### Density and band gap of crystals that contain oxygen

Listed here are 9 crystals that contain oxygen together with their density and band gap, each value having been calculated at the PBEsol level in the unnamed code.

\begin{tabular}{lrrr}
\hline
crystal & structure & density (g/cm³) & band gap (eV) \\
\hline
SnO2 & P6\_422 & 3.68 & 1.9 \\
SrCoO3 & cubic perovskite & 6.03 & 0.0 \\
Mg5Cd3O8 & R-3m & 5.65 & 1.8 \\
PbO2 & fluorite & 10.48 & 0.0 \\
LaCuSeO & P4/nmm & 7.09 & 1.4 \\
CdTiO3 & R-3 & 5.92 & 3.0 \\
Cd2SnO4 & Pbam & 7.65 & 0.5 \\
CdO & rock salt & 8.26 & 0.0 \\
Nb3O & Pm-3n & 8.25 & 0.0 \\
\hline
\end{tabular}

A larger band gap is usually accompanied by a lower density in this table. Not every pair follows the trend. Cd2SnO4, whose band gap is larger than that of SrCoO3 (0.5 eV versus 0.0 eV), has a density of 7.65 g/cm³, which is higher than the 6.03 g/cm³ found for SrCoO3. The extremes of the density in this set are PbO2, at 10.48 g/cm³, and SnO2, at 3.68 g/cm³, the former being the highest and the latter the lowest.